Calculations with LDA+U, carried out in the unnamed code, provide the band gap and net spin moment per atom of the 8 crystals that contain oxygen listed in the table below. Unlike the other columns, the mean atomic mass is not calculated but is determined by the formula alone.

```
crystal	structure	band gap (eV)	mean atomic mass (u)	net moment per atom (μB)
Fe4O5	Cmcm	0.00	33.71	2.0
Ni4O5	Cmcm	0.00	34.97	0.7
V2CoO4	spinel	0.00	32.12	1.0
CoNi2O4	spinel	0.00	34.33	0.7
Fe2CoO4	spinel	0.80	33.52	1.9
Ga2CoO4	spinel	2.49	37.48	0.4
NiO	R-3m	2.66	37.35	0.0
Al2CoO4	spinel	3.64	25.27	0.4
```

As a general tendency, rather than a rule, the crystals with a larger net spin moment per atom are those with a smaller band gap. Compared with Ni4O5, Fe2CoO4 has the larger net spin moment per atom (1.9 μB against 0.7 μB) and nevertheless the larger band gap (0.80 eV against 0.00 eV), contrary to the tendency. Of the crystals in the table, Fe4O5 has the largest net spin moment per atom (2.0 μB) and NiO the smallest (0.0 μB). The mean net spin moment per atom is 0.5 μB for the 3 crystals that contain nickel and 1.1 μB for those that do not.